Mean nearest-neighbour distance and density of states near the Fermi level for a set of crystals that contain nitrogen

For 16 crystals that contain nitrogen, the table gives the mean nearest-neighbour distance and density of states near the Fermi level. These are calculated values, obtained with PBEsol in GPAW 26.7.0.

| crystal | structure | mean nearest-neighbour distance (Å) | DOS within 0.2 eV of the Fermi level (states/eV per atom) |
|---|---|---|---|
| B2AsN | R3m | 1.713 | 0.06 |
| Hf2TeN2 | P-3m1 | 2.321 | 0.12 |
| Ga2AsN | P3m1 | 2.113 | 0.14 |
| NbVN2 | Pmm2 | 2.118 | 0.14 |
| Zr3CN2 | Immm | 2.285 | 0.29 |
| TaMo2CN2 | P-6m2 | 2.181 | 0.31 |
| SrHgN | P4_2/mmc | 2.347 | 0.33 |
| TaMoCN | R3m | 2.127 | 0.35 |
| ZrHf2TiN4 | Cmmm | 2.202 | 0.35 |
| ZrNb2WN4 | P3m1 | 2.167 | 0.40 |
| TaVN2 | P-3m1 | 2.117 | 0.41 |
| NbMoN2 | P-6m2 | 2.163 | 0.43 |
| Ta2Nb3C2N3 | Amm2 | 2.221 | 0.49 |
| Zr2VN3 | I4/mmm | 2.151 | 0.54 |
| VCr2N3 | P-6m2 | 2.011 | 0.65 |
| Fe2N | P-31m | 1.894 | 1.03 |

In this table the density of states near the Fermi level and the mean nearest-neighbour distance show no clear relation to each other.